Calculated values of Young's modulus, mean nearest-neighbour distance and Poisson's ratio for 8 crystals that contain tin follow. Method: PBE+D3(BJ), program: GPAW.

| crystal | structure | Young's modulus (GPa) | mean nearest-neighbour distance (Å) | Poisson's ratio |
|---|---|---|---|---|
| TiSnF8 | Cmmm | 92.6 | 1.889 | 0.1780 |
| SnS2 | CdI2 type | 58.1 | 2.580 | 0.2346 |
| PtSnS4 | C2/m | 67.3 | 2.428 | 0.2363 |
| SnSe2 | CdI2 type | 50.5 | 2.727 | 0.2593 |
| TiSnSe4 | P3m1 | 48.3 | 2.634 | 0.2680 |
| GeSnSe4 | P-3m1 | 48.0 | 2.665 | 0.2847 |
| HfSnTe4 | P-3m1 | 37.9 | 2.909 | 0.2974 |
| ReSnS4 | P-6m2 | 44.2 | 2.492 | 0.3613 |

A higher Young's modulus tends to go with a smaller mean nearest-neighbour distance in this set. The trend breaks for SnSe2 and ReSnS4. Although the Young's modulus of SnSe2 is higher, at 50.5 GPa against 44.2 GPa, its mean nearest-neighbour distance of 2.727 Å is larger than the 2.492 Å of ReSnS4. HfSnTe4 has the largest mean nearest-neighbour distance in the table, 2.909 Å, and TiSnF8 the smallest, 1.889 Å.